Here we have 9 crystals that contain indium. For each one, the longitudinal speed of sound, formation energy and mean nearest-neighbour distance were calculated with PBE in VASP.

| crystal | longitudinal speed of sound (km/s) | formation energy (eV/atom) | mean nearest-neighbour distance (Å) |
|---|---|---|---|
| AlInO3 (R3c) | 7.005 | −2.235 | 1.951 |
| AlInCu2O4 (P2/m) | 6.116 | −1.547 | 1.910 |
| In2CdO4 (spinel) | 5.287 | −1.458 | 2.219 |
| AlGa4InAs6 (C222) | 4.718 | −0.343 | 2.503 |
| AlGaInAs3 (Imm2) | 4.677 | −0.340 | 2.523 |
| ScInCu2 (Heusler) | 4.664 | −0.317 | 2.784 |
| Hf2In2O7 (C2/m) | 4.585 | −2.528 | 2.001 |
| GaIn4As3P2 (Imm2) | 4.339 | −0.246 | 2.583 |
| InCuAgPd (P3m1) | 3.752 | −0.004 | 2.741 |

Now compare the longitudinal speed of sound with the mean nearest-neighbour distance. Crystals whose longitudinal speed of sound is higher mostly have a smaller mean nearest-neighbour distance. This is a tendency, not a strict rule. AlGa4InAs6 and Hf2In2O7 break the pattern. The longitudinal speed of sound of AlGa4InAs6 is higher: 4.718 km/s against 4.585 km/s. But its mean nearest-neighbour distance is larger: 2.503 Å against 2.001 Å. The longitudinal speed of sound of ScInCu2 is 4.664 km/s. That of Hf2In2O7 is 4.585 km/s, nearly the same. But their mean nearest-neighbour distance values, 2.784 Å and 2.001 Å, are clearly apart.